## Crystals that contain chlorine: mean nearest-neighbour distance, effective electron mass and band gap

This entry collects mean nearest-neighbour distance, effective electron mass and band gap of 10 crystals that contain chlorine. We calculated everything with PBEsol, using CP2K. For the mean atomic mass, the formula is all we need, so it isn't a result of the calculations.

| crystal | structure | mean nearest-neighbour distance (Å) | electron mass (mₑ) | mean atomic mass (u) | band gap (eV) |
|---|---|---|---|---|---|
| Cs2TeBr3Cl3 | Fmm2 | 2.898 | 0.5 | 82.16 | 2.0 |
| Cs2SnPbCl6 | P4/mmm | 3.030 | 0.2 | 80.44 | 1.1 |
| CsCdBrCl2 | P4/mmm | 2.874 | 0.2 | 79.22 | 1.1 |
| CsRbSnPbCl6 | P2/m | 2.954 | 0.3 | 75.70 | 1.5 |
| Rb2SnPbCl6 | P4/m | 2.939 | 0.3 | 70.95 | 1.6 |
| K2TlBiCl6 | Fm-3m | 2.985 | 0.3 | 70.43 | 1.7 |
| LuYCl3F3 | Fmm2 | 2.293 | 0.8 | 53.40 | 4.2 |
| K2SnCl6 | P2_1/c | 2.642 | 0.7 | 45.51 | 2.4 |
| KClF4 | I4/mcm | 1.976 | 1.6 | 25.09 | 3.3 |
| Li3Cl2F | I4/mmm | 2.124 | 0.5 | 18.45 | 6.0 |

The 3 crystals that contain fluorine have a mean effective electron mass of 1.0 mₑ. For the others the mean is 0.4 mₑ. In most cases the crystal with the larger band gap also has the larger effective electron mass. Li3Cl2F and KClF4 don't fit this. The band gap of Li3Cl2F is larger (6.0 eV vs. 3.3 eV), but its effective electron mass of 0.5 mₑ is smaller than the 1.6 mₑ of KClF4.